### Computed band gap and maximum zone-centre phonon frequency without LO shift, crystals that contain cadmium

Listed below are 7 crystals that contain cadmium with their band gap and maximum zone-centre phonon frequency without LO shift. All values were calculated with optB88-vdW, using CP2K.

| crystal | structure | band gap (eV) | max. phonon at Γ, no LO shift (cm⁻¹) |
|---|---|---|---|
| Cd4Te3S | Pm-3m | 0.00 | 135 |
| CdGeP2 | I-42d | 0.48 | 353 |
| YCd3 | Fm-3m | 0.00 | 146 |
| La2CdS4 | spinel | 0.96 | 295 |
| CdSiAs2 | I-42d | 0.26 | 364 |
| Ga2CdS4 | spinel | 1.00 | 380 |
| CdPbAs2 | I-42d | 0.00 | 189 |

The maximum zone-centre phonon frequency without LO shift and the band gap broadly rise together in this table. Not every pair follows the tendency. CdSiAs2 has a higher maximum zone-centre phonon frequency without LO shift than La2CdS4 (364 cm⁻¹ and 295 cm⁻¹), but its band gap is smaller (0.26 eV and 0.96 eV). Among the crystals, the 3 that contain sulfur average 0.65 eV in band gap. The others average 0.18 eV.